Films that contain hafnium: surface energy and mean nearest-neighbour distance

The table holds calculated surface energy and mean nearest-neighbour distance. It covers 10 films that contain hafnium. The calculations used PET-OMat-S+D3(BJ) in UPET 0.3.1.

| crystal | crystal structure | film | surface energy (J/m²) | mean nearest-neighbour distance (Å) |
|---|---|---|---|---|
| Hf2InPt2Sb(110) | I-42d | 4.5 Å | 1.9 | 2.65 |
| ZrHfNi2Sn2(11-20) | R3m | 6.5 Å | 2.2 | 2.57 |
| HfPdSi(010) | Pnma | 7.7 Å | 2.8 | 2.52 |
| Hf4P4C(100) | I4/mmm | 9.1 Å | 1.0 | 2.39 |
| Sr2HfO4(010) | Pbam | 5.2 Å | 1.4 | 2.15 |
| ZrHfO4(001) | P2/c | 7.9 Å | 1.4 | 2.06 |
| HfVO4(001) | P2_1 | 9.9 Å | 2.7 | 1.98 |
| HfSiC2(10-10) | P6_3mc | 8.8 Å | 1.8 | 1.93 |
| HfSi2C3(110) | Cmc2_1 | 14.9 Å | 2.4 | 1.90 |
| HfSiO4(010) | Cmmm | 13.0 Å | 1.5 | 1.85 |

HfPdSi(010) has the highest surface energy in the table, 2.8 J/m². Hf4P4C(100) has the lowest surface energy, 1.0 J/m². Sorting by mean nearest-neighbour distance gives no clear order in the surface energy.